We calculated the mean nearest-neighbour distance, band gap and surface energy of 19 films with (11-20) faces with r2SCAN. The calculations used the unnamed code. The table gives the results.

| crystal | crystal structure | film | mean nearest-neighbour distance (Å) | band gap (eV) | surface energy (J/m²) |
|---|---|---|---|---|---|
| Ta2AlC(11-20) | P6_3/mmc | 7.7 Å | 2.2853 | 0.000 | 2.990 |
| HfWN2(11-20) | P-6m2 | 7.3 Å | 2.1138 | 0.000 | 2.674 |
| YNbN2(11-20) | P6_3/mmc | 4.7 Å | 2.0488 | 0.000 | 2.416 |
| TaSi2(11-20) | P6_222 | 8.7 Å | 2.5325 | 0.000 | 2.172 |
| TiSiC2(11-20) | P3m1 | 6.4 Å | 1.8816 | 1.067 | 2.130 |
| NaCoO2(11-20) | R-3m | 8.7 Å | 1.9736 | 0.521 | 2.046 |
| WN(11-20) | WC type | 5.7 Å | 2.1000 | 0.000 | 1.808 |
| Al2O3(11-20) | R3m | 7.5 Å | 1.7870 | 3.998 | 1.743 |
| Si3GeSnC3(11-20) | P3m1 | 5.0 Å | 1.9259 | 0.000 | 1.255 |
| La2O3(11-20) | P-3m1 | 9.8 Å | 2.3364 | 3.120 | 1.147 |
| LaAlSi2(11-20) | P-3m1 | 4.2 Å | 2.5876 | 0.000 | 1.018 |
| Al2In2P3N(11-20) | P3m1 | 9.6 Å | 2.2643 | 1.119 | 0.706 |
| GaAlAs2(11-20) | P3m1 | 4.0 Å | 2.3874 | 2.217 | 0.601 |
| CsCrS2(11-20) | R-3m | 5.5 Å | 2.5897 | 0.444 | 0.517 |
| K2PtC2(11-20) | P-3m1 | 7.8 Å | 2.0307 | 0.462 | 0.439 |
| MgZnSe2(11-20) | P3m1 | 10.4 Å | 2.4498 | 2.861 | 0.422 |
| MgZnSeS(11-20) | P3m1 | 8.1 Å | 2.3613 | 3.217 | 0.405 |
| CdHgTeS(11-20) | R3m | 6.5 Å | 2.5775 | 1.280 | 0.222 |
| RbSbF6(11-20) | R-3 | 15.5 Å | 2.0227 | 6.229 | 0.124 |

In most cases, a higher surface energy goes with a smaller band gap. An exception is Al2O3(11-20). Its surface energy of 1.743 J/m² is higher than the 0.439 J/m² of K2PtC2(11-20). Its band gap of 3.998 eV is larger than the 0.462 eV of K2PtC2(11-20).